Calculated band gap, electron affinity and ionisation energy of films that contain bromine

I calculated the band gap, electron affinity and ionisation energy of 8 films that contain bromine with SCAN, using VASP, and the values are collected below. Before these calculations, the structures were relaxed with PBE.

\begin{tabular}{lrrrrr}
\hline
crystal & crystal structure & film & band gap (eV) & electron affinity (eV) & ionisation energy (eV) \\
\hline
ZnCdBrN(11-20) & R3m & 6.9 Å & 0.75 & 4.688 & 5.43 \\
CsKBr2(11-20) & R-3m & 7.5 Å & 4.23 & 1.281 & 5.51 \\
Mg2PBr(11-20) & R3m & 4.2 Å & 2.19 & 3.326 & 5.52 \\
RbKIBr(110) & P4/mmm & 14.1 Å & 4.60 & 1.454 & 6.05 \\
CsLiBr2(100) & P4/nmm & 15.7 Å & 4.91 & 1.351 & 6.26 \\
NaBr(110) & rock salt & 4.3 Å & 4.66 & 1.916 & 6.58 \\
KBrO3(11-20) & R3m & 12.1 Å & 4.56 & 2.334 & 6.89 \\
BaBrCl(100) & P4/nmm & 4.9 Å & 5.83 & 1.916 & 7.74 \\
\hline
\end{tabular}

In general, where the band gap is larger, the ionisation energy tends to be higher too. One exception is CsLiBr2(100): its band gap is larger than that of KBrO3(11-20) (4.91 eV against 4.56 eV), yet its ionisation energy is lower (6.26 eV against 6.89 eV).